Here we list 15 films that contain indium together with their ionisation energy and band gap. The values are results of PBEsol calculations that we run in SIESTA. We take the structures from an earlier relaxation with PBE.

```
crystal	crystal structure	film	ionisation energy (eV)	band gap (eV)
In2Ge2O7(110)	C2/m	16.0 Å	7.2	1.321
GaInO3(0001)	R-3	9.5 Å	6.3	1.666
AlInCdO4(11-20)	R3m	8.4 Å	5.8	1.085
GaInP2(11-20)	P3m1	4.0 Å	5.6	1.902
Al2Ga3InN6(100)	–	10 Å, In at the surface	5.4	1.480
ScZnInO4(11-20)	R3m	8.6 Å	5.3	1.763
Ga3InAs4(010)	Cm	6.2 Å	5.2	0.931
Ga2In3AsP4(11-20)	R3m	6.2 Å	5.2	0.584
Al3InSb2P2(010)	Cm	10.6 Å	5.0	0.793
In2MoO6(001)	P4_2/mnm	4.8 Å	5.0	0.744
GaInAsN(11-20)	P3m1	5.6 Å	4.8	0.251
InBPN(11-20)	R3m	10.2 Å	4.6	0.274
Ga4InSb5(11-20)	R3m	6.7 Å	4.6	0.226
InCu3O2(0001)	R-3m	13.1 Å	4.5	0.423
YInB2N4(010)	Cm	4.3 Å	4.0	0.615
```

The ionisation energy ranges from 4.0 eV for YInB2N4(010) to 7.2 eV for In2Ge2O7(110). In most cases, a higher ionisation energy goes together with a larger band gap. The tendency does not hold for GaInAsN(11-20) and YInB2N4(010). With 4.8 eV against 4.0 eV, GaInAsN(11-20) has the higher ionisation energy, yet its band gap (0.251 eV) is smaller than that of YInB2N4(010) (0.615 eV). A mean ionisation energy of 5.7 eV holds for the 6 crystals that contain oxygen, against 4.9 eV for the remaining ones.